Elastic constant C33 and elastic constant C11 in a set of crystals of space group R-3m

For 13 crystals of space group R-3m, the elastic constant C33 and elastic constant C11 were calculated with MACE-MPA-0 using MACE, and the results are given below.

```
crystal	C33 (GPa)	C11 (GPa)
In4CoAu	107.58	110
MgPdO2	223.25	112
Hf4WSi5	154.81	170
Y2SeC	189.53	189
TaNbSi2	178.62	236
Fe4Ni	321.47	308
Hf5Al2C3	296.71	315
TaNb2VN4	361.05	378
Zr3CrN4	335.96	393
ZnSiN2	324.57	422
Hf2Ti2C3N	492.19	514
HfSi5N8	549.03	565
TiSi5N8	630.56	596
```

As a tendency, the elastic constant C33 increases with the elastic constant C11, so crystals with a higher elastic constant C11 mostly show a higher elastic constant C33. Compared with MgPdO2, TaNbSi2 has a higher elastic constant C11 (236 GPa against 112 GPa) but a lower elastic constant C33 (178.62 GPa against 223.25 GPa), which runs against the trend. The highest elastic constant C11 belongs to TiSi5N8, at 596 GPa, while In4CoAu has the lowest, at 110 GPa. Taking the 6 crystals that contain nitrogen separately, their mean elastic constant C11 is 478 GPa, compared with 206 GPa for the remaining crystals.